We calculated the mean nearest-neighbour distance, density and net spin moment per atom of 6 crystals that contain hafnium with WC in SIESTA 5.4.2, and the table collects the results. Unlike the other columns, the mean atomic mass comes directly from the formula, not from the calculations. Whether every crystal listed here can actually be made is not settled by these calculations, and some are purely hypothetical.

| crystal | structure | mean nearest-neighbour distance (Å) | mean atomic mass (u) | density (g/cm³) | net moment per atom (μB) |
|---|---|---|---|---|---|
| HfVF6 | Fm-3m | 1.9991 | 42.9 | 4.359 | 0.375 |
| HfVO4 | Pc | 1.8987 | 48.9 | 7.790 | 0.167 |
| Li2HfCoP2 | P-4m2 | 2.5154 | 52.2 | 5.473 | 0.112 |
| ZrHf2VO8 | Pmm2 | 2.0293 | 52.3 | 8.234 | 0.083 |
| Hf3VO8 | Cmmm | 1.9945 | 59.5 | 8.431 | 0.083 |
| Hf2TiNbO8 | I-42m | 1.9779 | 52.1 | 8.155 | 0.083 |

A larger net spin moment per atom tends to go with a lower density in this table. HfVO4 and Li2HfCoP2 go against this tendency: HfVO4 has the larger net spin moment per atom (0.167 μB against 0.112 μB), yet its density, 7.790 g/cm³, is higher than that of Li2HfCoP2, 5.473 g/cm³.